**Band gaps of selected crystals of two elements**

Using VASP at the HSE06 level, the band gaps were obtained for 13 crystals of two elements. They are listed below. The geometries used here come from relaxations with LDA. The mean atomic mass is fixed by the formula and is not an output of the calculations.

\begin{tabular}{lrr}
\hline
crystal & band gap (eV) & mean atomic mass (u) \\
\hline
SrF2 (fluorite) & 9.39 & 42 \\
MgO (P4\_2/mnm) & 5.25 & 20 \\
AlN (wurtzite) & 5.75 & 20 \\
Cu2O (Pn-3m) & 2.22 & 48 \\
In2O3 (R-3c) & 2.91 & 56 \\
SiC (zinc blende) & 2.24 & 20 \\
Ag2O3 (Pn-3m) & 0.00 & 53 \\
InP (wurtzite) & 1.72 & 73 \\
SnO2 (P3\_221) & 3.13 & 50 \\
Ba3Si2 (P4\_32\_12) & 0.86 & 94 \\
FeAs2 (Pnnm) & 1.24 & 69 \\
ZnO (zinc blende) & 2.45 & 41 \\
HgS (zinc blende) & 0.51 & 116 \\
\hline
\end{tabular}

The largest band gap belongs to SrF2 (9.39 eV) and the smallest to Ag2O3 (0.00 eV). The band gap tends to fall as the mean atomic mass rises. The tendency does not hold for SrF2 and SiC. Although SrF2 has the higher mean atomic mass of the two (42 u, 20 u), its band gap of 9.39 eV is larger than the 2.24 eV of SiC. Likewise, In2O3 and Cu2O do not follow the pattern. In2O3 has the higher mean atomic mass, 56 u against 48 u. Its band gap, however, is larger than the one obtained for Cu2O: 2.91 eV compared with 2.22 eV.